## Table of distance to the site's neighbours and change in volume per atom for point defects in crystals that contain zinc

The table lists the distance to the site's neighbours and change in volume per atom of 10 point defects in crystals that contain zinc, calculated with PBEsol in GPAW.

| crystal | crystal structure | defect | mean distance to neighbours (Å) | change in volume (%) |
|---|---|---|---|---|
| Li3Zn | Fm-3m | As-doped, cell of 32 atoms | 2.650 | -1.71 |
| MnZnS2 | P3m1 | Ag-doped, cell of 36 atoms | 2.466 | -0.66 |
| Zn2TeSe | P-4m2 | 25% Sb | 2.566 | -0.40 |
| Cu2ZnSnS4 | I-42m | Sb-doped, cell of 32 atoms | 2.537 | 0.66 |
| ZnCdTe2 | P-4m2 | 25% Bi | 2.755 | 0.96 |
| Zn6Te3SeS2 | P3m1 | 5.56% Ga | 2.618 | 1.11 |
| Zn3Te2S | P3m1 | 16.7% Sb | 2.572 | 1.53 |
| ZnCd3Se4 | P-43m | In-doped, cell of 32 atoms | 2.647 | 2.54 |
| Zn3HgTe2S2 | P3m1 | 25% Cl | 2.513 | 3.56 |
| ZnS | P6_3mc | 25% In | 2.642 | 10.19 |

Here the distance to the site's neighbours shows no consistent relation to the change in volume per atom.